The distance to the site's neighbours and change in volume per atom shown for these 10 point defects in crystals that contain aluminium come from PBE calculations run in VASP.

```json
[
  {"crystal": "Sc2Al2InN5", "crystal structure": "R-3m", "defect": "Ga-doped, cell of 40 atoms", "mean distance to neighbours (Å)": 2.16, "change in volume (%)": 0.63},
  {"crystal": "AlGaIn3Sb5", "crystal structure": "Cm", "defect": "Cd-doped, cell of 30 atoms", "mean distance to neighbours (Å)": 2.82, "change in volume (%)": -1.00},
  {"crystal": "Ga3AlN4", "crystal structure": "Cmmm", "defect": "6.25% C", "mean distance to neighbours (Å)": 2.12, "change in volume (%)": 0.86},
  {"crystal": "Sc2AlIn2N5", "crystal structure": "Imm2", "defect": "20% O", "mean distance to neighbours (Å)": 2.37, "change in volume (%)": 4.00},
  {"crystal": "AlIn5P6", "crystal structure": "P-4m2", "defect": "O-doped, cell of 24 atoms", "mean distance to neighbours (Å)": 2.31, "change in volume (%)": -3.00},
  {"crystal": "Al2SbAs", "crystal structure": "R3m", "defect": "Mg-doped, cell of 28 atoms", "mean distance to neighbours (Å)": 2.68, "change in volume (%)": 0.56},
  {"crystal": "Al5Ga2", "crystal structure": "R-3m", "defect": "5% Pb", "mean distance to neighbours (Å)": 3.23, "change in volume (%)": 6.39},
  {"crystal": "AlAs", "crystal structure": "zinc blende", "defect": "Mg-doped, cell of 32 atoms", "mean distance to neighbours (Å)": 2.59, "change in volume (%)": 0.95},
  {"crystal": "Al3PN2", "crystal structure": "P3m1", "defect": "Zn-doped, cell of 36 atoms", "mean distance to neighbours (Å)": 2.14, "change in volume (%)": 0.26},
  {"crystal": "AlIn4P5", "crystal structure": "R3m", "defect": "25% Zn", "mean distance to neighbours (Å)": 2.43, "change in volume (%)": -4.96}
]
```

The distance to the site's neighbours ranges from 2.12 Å for Ga3AlN4 with 6.25% C to 3.23 Å for Al5Ga2 with 5% Pb. In this table, the distance to the site's neighbours and the change in volume per atom show no clear relation. A mean distance to the site's neighbours of 2.20 Å holds for the 4 crystals that contain nitrogen, and one of 2.68 Å for the others.